## Calculated values of mean nearest-neighbour distance and band gap for a set of films with (001) faces that contain oxygen

Here you will find 7 films with (001) faces that contain oxygen together with their mean nearest-neighbour distance and band gap. Every value comes from a PBEsol calculation run in Quantum ESPRESSO 7.5.

```
crystal            crystal structure                     film  mean nearest-neighbour distance (Å)  band gap (eV)
CdO(001)                   rock salt                   11.8 Å                                2.345            0.0
HfO2(001)                     P2_1/c                    7.8 Å                                1.988            4.3
Ba2CuO3(001)                    Immm                   13.0 Å                                2.181            0.0
Mg5Zn3Hg2O10(001)                  –  11 Å, Hg at the surface                                2.094            0.0
AuSb2O6(001)                       –   7 Å, Sb at the surface                                2.044            0.0
SbO2(001)                       C2/c                    6.5 Å                                1.955            0.0
GeO2(001)                   I4_1/amd                    4.6 Å                                1.908            0.0
```

The mean nearest-neighbour distance does not follow the band gap in any obvious pattern within this set.